Here we compare 18 crystals of space group C2 by their band gap and volume per atom. All values come from calculations with rev-vdW-DF2 in VASP.

| crystal | band gap (eV) | volume per atom (Å³) |
|---|---|---|
| NiSiP2Se6 | 0.000 | 22.02 |
| SeS2 | 1.334 | 24.03 |
| PtSnP2Se6 | 0.573 | 26.16 |
| B2AsN | 1.375 | 14.41 |
| CuMoP2S6 | 0.212 | 19.43 |
| AgWP2Se6 | 0.000 | 24.08 |
| NiSnP2Se6 | 0.000 | 24.15 |
| Sb2I2F11 | 0.000 | 17.71 |
| NiGeP2Se6 | 0.000 | 23.15 |
| Al3B5N8 | 2.990 | 8.76 |
| Se2S | 0.923 | 24.48 |
| SiGe3P4Br4 | 0.347 | 28.10 |
| CoAs2PCl2 | 0.247 | 21.50 |
| V2Sn3O8 | 1.950 | 15.47 |
| Si3GeP4Br4 | 0.636 | 27.35 |
| CoIrCl6 | 0.761 | 20.99 |
| TaNb3P4 | 0.000 | 15.95 |
| SiGeP2Br2 | 0.682 | 28.33 |

The data give no clear link between the volume per atom and the band gap.